Below are 15 crystals that contain silicon. Their mean nearest-neighbour distance and formation energy come from PET-OMat-S calculations carried out in UPET.

```
crystal            mean nearest-neighbour distance (Å)  formation energy (eV/atom)
Si5GeC6 (P3m1)                                   1.901                       -0.15
Si14SnPb (P-42m)                                 2.416                        0.13
ZrHfNbNiSi4 (Pm)                                 2.485                       -0.55
W2Mo2Si7Ge (P4mm)                                2.612                       -0.35
Ge2SiN4 (Pm)                                     1.797                       -0.44
Mg2Si2AsP3 (C2)                                  2.350                       -0.40
Mg2SiSnN4 (Pc)                                   1.918                       -0.77
ZrNb2PdSi4 (Pm)                                  2.510                       -0.51
Mg7CdSi4 (P-43m)                                 2.753                       -0.11
TiPdPt2Si4 (Pm)                                  2.482                       -0.57
PdSi (Pmmn)                                      2.477                       -0.49
Co6SiGe2 (P-6)                                   2.379                       -0.19
CoAuSi2 (Pmc2_1)                                 2.334                       -0.22
W3MoSi7Ge (Cm)                                   2.615                       -0.31
HfMoSi2C4 (P3m1)                                 1.951                        0.06
```

Knowing the formation energy of a crystal in this table says little about its mean nearest-neighbour distance. Si14SnPb has the highest formation energy in the table, 0.13 eV/atom, and Mg2SiSnN4 the lowest, -0.77 eV/atom. Averaged over the 3 crystals that contain palladium, the formation energy is -0.52 eV/atom. For the remaining crystals the mean is -0.28 eV/atom.

These results say nothing about whether each crystal can be made. Several exist only as calculated structures.